**Calculated effective hole masses of crystals that contain lead**

The table lists the effective hole masses of 9 crystals that contain lead, calculated with mBJ in VASP 6.6.1. All structures were first relaxed using PBEsol. The mean atomic mass is fixed by the formula and is not an output of the calculations.

| crystal | mean atomic mass (u) | hole mass (mₑ) |
|---|---|---|
| HfSnPb2O6 (Pmm2) | 81 | 0.76 |
| HfTiPb2O6 (P4/mmm) | 74 | 0.54 |
| Ba2SnPbO6 (I4/m) | 70 | 1.66 |
| ZrTiPb2O6 (P4/mmm) | 65 | 0.54 |
| ZrTiPb2O6 (I4/m) | 65 | 0.74 |
| ZrTiPb2O6 (Amm2) | 65 | 0.67 |
| PbTiO3 (P4mm) | 61 | 0.57 |
| Ti2SnPbO6 (P4/mmm) | 52 | 0.50 |
| ZrAl2PbO6 (P4/mmm) | 45 | 0.50 |

- The mean effective hole mass is 0.59 mₑ over the 6 crystals that contain titanium and 0.97 mₑ over the remainder.
- Crystals with a larger effective hole mass mostly have a higher mean atomic mass as well.
- Compare ZrTiPb2O6 (I4/m) with HfTiPb2O6: the effective hole mass is 0.74 mₑ and 0.54 mₑ respectively, so ZrTiPb2O6 (I4/m) has the larger effective hole mass, yet its mean atomic mass is lower (65 u against 74 u).